Films with (001) faces and their calculated ionisation energy and minimum direct gap

The ionisation energy and minimum direct gap of the 12 films with (001) faces in the following table are calculated values, obtained with PBE as implemented in CP2K.

| crystal | crystal structure | film | ionisation energy (eV) | minimum direct gap (eV) |
|---|---|---|---|---|
| CO2(001) | P4_12_12 | 8.5 Å | 9.27 | 5.73 |
| GeSnO4(001) | P2_1/c | 7.7 Å | 7.16 | 1.14 |
| MgF2(001) | rutile | 7.7 Å | 7.77 | 6.02 |
| Mg4ZnO5(001) | Immm | 15.1 Å | 4.76 | 1.69 |
| NaBr(001) | rock salt | 6.0 Å | 6.73 | 4.30 |
| NaLuO2(001) | I4_1/amd | 10.1 Å | 4.22 | 2.90 |
| SnTe(001) | rock salt | 9.6 Å | 4.39 | 0.42 |
| PbSe(001) | rock salt | 15.3 Å | 4.54 | 0.79 |
| ZrGeO4(001) | I4_1/a | 10.7 Å | 7.57 | 3.60 |
| TeO2(001) | P2_12_12_1 | 13.2 Å | 6.84 | 2.99 |
| ZnO(001) | rock salt | 8.7 Å | 5.27 | 1.97 |
| Hf2S3O(001) | P2_1 | 19.7 Å | 5.10 | 1.63 |

The minimum direct gap and the ionisation energy tend to rise together: where the minimum direct gap is larger, the ionisation energy is mostly higher too. This is not without exceptions. NaLuO2(001), whose minimum direct gap of 2.90 eV is larger than that of GeSnO4(001) (1.14 eV), has an ionisation energy of 4.22 eV, which is lower than the 7.16 eV of GeSnO4(001). At one end of the range stands CO2(001), whose ionisation energy of 9.27 eV is the highest in the table, and at the other end NaLuO2(001), with 4.22 eV.